# Volume per atom, density and formation energy across crystals that contain tellurium

Ran 9 crystals that contain tellurium in UPET with PET-OMAD-S. The table lists the resulting volume per atom, density and formation energy.

| crystal | structure | volume per atom (Å³) | density (g/cm³) | formation energy (eV/atom) |
|---|---|---|---|---|
| Hg6Te3SeS2 | Pmmm | 24.235 | 9.88 | −0.03 |
| Ag2SnPbTe4 | I-4 | 35.729 | 6.11 | −0.05 |
| HgCdTe2 | P3m1 | 34.435 | 6.85 | −0.25 |
| Mg5CdTe3Se2S | Cm | 29.190 | 3.82 | −0.91 |
| Cd2Hg2Te3Se | R3m | 32.953 | 6.85 | −0.27 |
| ScAuTeS | Pmm2 | 22.013 | 7.57 | −0.91 |
| PtTeSe | P3m1 | 21.973 | 10.12 | −0.39 |
| ScTe | rock salt | 24.312 | 5.89 | −1.19 |
| NaY3TeSeS3 | P-6 | 37.409 | 2.92 | −1.35 |

NaY3TeSeS3 has the largest volume per atom in the table, 37.409 Å³. PtTeSe has the smallest, 21.973 Å³. Density and volume per atom tend to move in opposite directions here. There are exceptions. HgCdTe2 and ScTe go against this. Density: 6.85 g/cm³ for HgCdTe2, 5.89 g/cm³ for ScTe. Volume per atom: 34.435 Å³ for HgCdTe2, 24.312 Å³ for ScTe. So HgCdTe2 has the higher density but the larger volume per atom. HgCdTe2 is the denser one. Its volume per atom is larger than that of ScTe. But its mean atomic mass is 142.1 u, against 86.3 u. Since density is mass over volume per atom, the heavier atoms decide it. A further exception is Ag2SnPbTe4 versus Mg5CdTe3Se2S. Ag2SnPbTe4 has density 6.11 g/cm³ and volume per atom 35.729 Å³. Mg5CdTe3Se2S has density 3.82 g/cm³ and volume per atom 29.190 Å³. The higher density goes with the larger volume per atom here too. Mean atomic mass: 131.5 u for Ag2SnPbTe4, 67.2 u for Mg5CdTe3Se2S. Density is mean atomic mass over volume per atom. So Ag2SnPbTe4 is denser than Mg5CdTe3Se2S, although its volume per atom is larger.

A calculation like this does not prove a crystal can be made. Some entries here are paper crystals only.